**Overview of mean nearest-neighbour distance, electron affinity and ionisation energy in single layers**

Values of mean nearest-neighbour distance, electron affinity and ionisation energy were calculated for 7 single layers using WC in SIESTA and are tabulated here.

```
crystal  mean nearest-neighbour distance (Å)  electron affinity (eV)  ionisation energy (eV)
Bi2Se3                                 2.912                   5.101                    6.04
Sb2Se3                                 2.850                   4.923                    5.53
BiCl3                                  2.749                   4.525                    7.85
ZrSe2                                  2.691                   5.258                    5.71
HfSe2                                  2.665                   5.035                    5.59
WMoSe4                                 2.560                   5.092                    5.12
PdSeO3                                 1.833                   4.203                    5.15
```

Of the crystals in the table, Bi2Se3 has the largest mean nearest-neighbour distance, at 2.912 Å, and PdSeO3 has the smallest mean nearest-neighbour distance, at 1.833 Å. As a rule, the ionisation energy rises as the mean nearest-neighbour distance rises, although individual crystals deviate. Sb2Se3 is an exception to this: its mean nearest-neighbour distance is larger than that of ZrSe2 (2.850 Å against 2.691 Å), yet its ionisation energy is lower (5.53 eV against 5.71 eV).